**Calculated lattice parameter a and formation energy of crystals of space group R-3m that contain selenium**

Below you will find 8 crystals of space group R-3m that contain selenium. Their lattice parameter a and formation energy were computed with vdW-DF-cx in SIESTA. The mean atomic mass does not come out of the calculations but follows from the chemical formula.

```
crystal   a (Å)  formation energy (eV/atom)  mean atomic mass (u)
Sc2Te2Se  3.976                      -1.427                    85
MgCdSe2   3.962                      -0.935                    74
MgZnSe2   3.841                      -0.904                    62
LiBiSe2   4.123                      -0.798                    93
MgHgSe2   3.991                      -0.757                    96
Sb2Se3    4.079                      -0.297                    96
AgBiSe2   4.195                      -0.271                   119
GaCuSe2   3.825                      -0.164                    73
```

The largest lattice parameter a in the table belongs to AgBiSe2 (4.195 Å). The smallest lattice parameter a belongs to GaCuSe2 (3.825 Å). On the whole, a higher mean atomic mass goes with a larger lattice parameter a in this table. Expect some exceptions.

An example that breaks the pattern: MgHgSe2 (mean atomic mass 96 u, lattice parameter a 3.991 Å) and LiBiSe2 (mean atomic mass 93 u, lattice parameter a 4.123 Å). Although the mean atomic mass of MgHgSe2 is higher, its lattice parameter a is smaller. The series MgZnSe2 3.841 Å, MgCdSe2 3.962 Å, MgHgSe2 3.991 Å shows a steady rise in lattice parameter a as one element moves down its group.